**Maximum lasting d-shell moment and quasiparticle mass enhancement of crystals of the CsCl type that contain ruthenium**

I run PBEsol+DMFT calculations in w2dynamics for 8 crystals of the CsCl type that contain ruthenium, and the table shows the resulting maximum lasting d-shell moment and quasiparticle mass enhancement. I relaxed the crystal structures beforehand with r2SCAN, a different method from the one behind these values. DMFT describes the paramagnet at 600 K.

| crystal | max. lasting moment of a d shell (μB) | mass enhancement |
|---|---|---|
| AgRu | 0.5 | 1.505 |
| VRu | 0.5 | 1.384 |
| PtRu | 0.4 | 1.317 |
| GaRu | 0.2 | 1.234 |
| AlRu | 0.1 | 1.203 |
| TiRu | 0.0 | 1.116 |
| RuSi | 0.0 | 1.056 |
| RuGe | 0.0 | 1.089 |

I see a tendency for the maximum lasting d-shell moment to be larger in crystals whose quasiparticle mass enhancement is larger.